**Band gaps of crystals of space group I4_1/amd**

Using VASP 6.6.1 with r2SCAN+rVV10, the band gaps were calculated for 12 crystals of space group I4_1/amd. The table below shows what came out. The atomic positions and cell shapes come from an earlier relaxation with r2SCAN. Unlike the other columns, the mean atomic mass needs no calculation of this kind. We can work it out from the formula alone.

```
crystal,band gap (eV),mean atomic mass (u)
LiInO2,2.53,38
SrAg2O2,1.76,67
ZrO2,4.47,41
NaBiTe2,0.56,122
Ag2PbO2,1.18,91
SrSi2,0.00,48
SrGa2,0.00,76
BaCu2O2,1.62,59
SiO2,7.14,20
LiGaO2,4.12,27
HfO2,5.04,70
LiAlO2,7.16,16
```

Comparing any two crystals in the table, the one with the larger band gap will usually have the lower mean atomic mass. This is a general pattern rather than a rule without exceptions. HfO2 does not follow this pattern. Its band gap of 5.04 eV is larger than the 2.53 eV of LiInO2, yet its mean atomic mass, 70 u, is higher than that of LiInO2 (38 u).

A second exception appears when we compare Ag2PbO2 with SrSi2. The band gap of Ag2PbO2 is 1.18 eV, against 0.00 eV for SrSi2, yet its mean atomic mass of 91 u is higher than the 48 u of SrSi2. Consider the series LiAlO2 7.16 eV, LiGaO2 4.12 eV, LiInO2 2.53 eV. Only one element changes here, each time to the next one down the same group, and the band gap goes down at each step. We can split the table into two groups. The 9 crystals that contain oxygen have an average band gap of 3.89 eV, and the other crystals average 0.19 eV.